## Crystals that contain sulfur and their mean nearest-neighbour distance and minimum direct gap

The table below lists the mean nearest-neighbour distance and minimum direct gap of 10 crystals that contain sulfur, calculated with PBE+D3(BJ) in GPAW.

```
crystal              mean nearest-neighbour distance (Å)  minimum direct gap (eV)
Al2SeS (P2_1/m)                                   2.3972                     1.70
ReSeS (P-1)                                       2.4116                     1.21
Zn2Al2S5 (P-3m1)                                  2.4158                     0.83
Sc2SeS2 (P-3m1)                                   2.4498                     1.57
Ga8Te2Se5S (P3m1)                                 2.4828                     0.39
CdSnS2 (R3m)                                      2.5411                     0.69
In4Se3S (C2/m)                                    2.6082                     0.49
CeSO (half-Heusler)                               2.6229                     1.21
SnPbS4 (P3m1)                                     2.6348                     0.70
Bi3SbS6 (R-3m)                                    2.7321                     0.36
```

Compare the minimum direct gap and mean nearest-neighbour distance columns: a larger minimum direct gap tends to go with a smaller mean nearest-neighbour distance. Ga8Te2Se5S and CeSO break the rule: CeSO has a larger minimum direct gap (1.21 eV against 0.39 eV) and still a larger mean nearest-neighbour distance (2.6229 Å against 2.4828 Å). The same happens with SnPbS4 and In4Se3S: the minimum direct gap of SnPbS4 is larger (0.70 eV against 0.49 eV), but its mean nearest-neighbour distance of 2.6348 Å is larger than the 2.6082 Å of In4Se3S. The largest mean nearest-neighbour distance in the table belongs to Bi3SbS6 (2.7321 Å), the smallest to Al2SeS (2.3972 Å).